## Crystals that contain tantalum, with calculated maximum zone-centre phonon frequency without LO shift, formation energy and minimum optical phonon frequency

Calculations with PET-MAD-S 1.6 in UPET gave the maximum zone-centre phonon frequency without LO shift, formation energy and minimum optical phonon frequency shown here. The table contains 10 crystals that contain tantalum. The mean atomic mass was taken from the formula, not from the calculations.

```json
[
  {"crystal": "Ta2Nb2CN3", "structure": "Cmmm", "max. phonon at Γ, no LO shift (cm⁻¹)": 757, "formation energy (eV/atom)": -1.0717, "mean atomic mass (u)": 75, "min. optical phonon at Γ (cm⁻¹)": 79.78},
  {"crystal": "Ta2F", "structure": "Fmmm", "max. phonon at Γ, no LO shift (cm⁻¹)": 472, "formation energy (eV/atom)": -1.0468, "mean atomic mass (u)": 127, "min. optical phonon at Γ (cm⁻¹)": 89.06},
  {"crystal": "Zr2Ta4WC7", "structure": "Cm", "max. phonon at Γ, no LO shift (cm⁻¹)": 639, "formation energy (eV/atom)": -0.7167, "mean atomic mass (u)": 84, "min. optical phonon at Γ (cm⁻¹)": 58.41},
  {"crystal": "TaWMoN3", "structure": "P3m1", "max. phonon at Γ, no LO shift (cm⁻¹)": 543, "formation energy (eV/atom)": -0.6331, "mean atomic mass (u)": 84, "min. optical phonon at Γ (cm⁻¹)": 77.62},
  {"crystal": "LiTaGaP3", "structure": "Ama2", "max. phonon at Γ, no LO shift (cm⁻¹)": 480, "formation energy (eV/atom)": -0.3487, "mean atomic mass (u)": 58, "min. optical phonon at Γ (cm⁻¹)": -207.33},
  {"crystal": "TaRuGe", "structure": "P4/nmm", "max. phonon at Γ, no LO shift (cm⁻¹)": 268, "formation energy (eV/atom)": -0.3439, "mean atomic mass (u)": 118, "min. optical phonon at Γ (cm⁻¹)": 95.06},
  {"crystal": "Ta2Nb3C5", "structure": "P-6m2", "max. phonon at Γ, no LO shift (cm⁻¹)": 581, "formation energy (eV/atom)": -0.3291, "mean atomic mass (u)": 70, "min. optical phonon at Γ (cm⁻¹)": 32.31},
  {"crystal": "TaNbAl6", "structure": "P-6m2", "max. phonon at Γ, no LO shift (cm⁻¹)": 374, "formation energy (eV/atom)": -0.2356, "mean atomic mass (u)": 54, "min. optical phonon at Γ (cm⁻¹)": -112.70},
  {"crystal": "TaNb3", "structure": "Fm-3m", "max. phonon at Γ, no LO shift (cm⁻¹)": 185, "formation energy (eV/atom)": -0.0030, "mean atomic mass (u)": 115, "min. optical phonon at Γ (cm⁻¹)": 111.20},
  {"crystal": "Ti2Ta", "structure": "P3m1", "max. phonon at Γ, no LO shift (cm⁻¹)": 267, "formation energy (eV/atom)": 0.0696, "mean atomic mass (u)": 92, "min. optical phonon at Γ (cm⁻¹)": 37.43}
]
```

In most cases, the crystal with the higher formation energy has the lower maximum zone-centre phonon frequency without LO shift. Some pairs break this pattern. Ta2Nb3C5 and Ta2F form an exception. The formation energy of Ta2Nb3C5 is -0.3291 eV/atom, against -1.0468 eV/atom for Ta2F. The maximum zone-centre phonon frequency without LO shift of Ta2Nb3C5 is 581 cm⁻¹, which is higher than the 472 cm⁻¹ of Ta2F. The 3 crystals that contain carbon have a mean formation energy of -0.7058 eV/atom. The other crystals have a mean of -0.3631 eV/atom.

In this table, a negative phonon frequency stands for an imaginary one. Such a mode indicates that the structure is unstable as given.